Calculated minimum direct gap and effective electron mass of crystals that contain germanium

Minimum direct gap and effective electron mass, calculated with GLLB-SC in GPAW 26.7.0, for 12 crystals that contain germanium. Values are below. Geometry came from an earlier relaxation with r2SCAN, not with the method used here. Mean atomic mass is not a calculated result. It follows from the formula.

```
crystal	structure	minimum direct gap (eV)	mean atomic mass (u)	electron mass (mₑ)
GeC3O8	C2	7.1	19.7	0.989
SiGeO4	C2	7.7	27.5	0.703
ZrSi2GeO8	C2/m	5.9	29.0	0.466
ZrSi2GeO8	P3	8.4	29.0	0.797
Si2GeSnO8	P3	6.7	31.3	0.742
HfSi4GeN8	Pm	5.0	34.0	0.580
ZnGeN2	R-3m	2.1	41.5	0.349
HfTiGe2O8	C2/m	3.5	41.6	0.568
MgCdGeSnO6	R3	3.6	42.4	0.286
Cs2GeF6	Fm-3m	11.2	50.3	0.901
GeSeS	I2_12_12_1	3.4	61.2	0.717
Ge4SnTe4Se	Cm	0.8	99.9	0.257
```

Cs2GeF6 has the largest minimum direct gap in the table, 11.2 eV. Ge4SnTe4Se has the smallest, 0.8 eV. Crystals with a larger effective electron mass mostly have a larger minimum direct gap too. Not without exceptions.

Not all pairs follow. For GeSeS, effective electron mass is 0.717 mₑ and minimum direct gap is 3.4 eV. For ZrSi2GeO8 (C2/m), effective electron mass is 0.466 mₑ and minimum direct gap is 5.9 eV. So the larger effective electron mass comes with the smaller minimum direct gap here. Similar effective electron mass, different minimum direct gap: SiGeO4 (0.703 mₑ, 7.7 eV) and GeSeS (0.717 mₑ, 3.4 eV).